This table covers 8 crystals that contain aluminium and gives effective electron mass and refractive index for each. The values come from r2SCAN calculations run in the unnamed plane-wave code.

```
crystal      structure  electron mass (mₑ)  long-wavelength refractive index
ScAl2In3N6        P31m               0.214                               2.4
ScAlN2          Pna2_1               1.270                               2.3
Mg2AlAuTe4       I-42m               0.151                               2.6
Al4AsP3           Amm2               0.307                               2.7
BeAl2SiN4        I-42m               0.374                               2.1
AlAgSiTe3Se         P1               0.551                               2.8
Al2Ga2GeO8        C2/m               0.339                               1.8
Li2Al2SeS3          C2               0.421                               2.0
```

The effective electron mass ranges from 0.151 mₑ for Mg2AlAuTe4 to 1.270 mₑ for ScAlN2. No clear link between effective electron mass and refractive index appears here. These calculations do not show whether all of these crystals can be made. Some exist only on paper.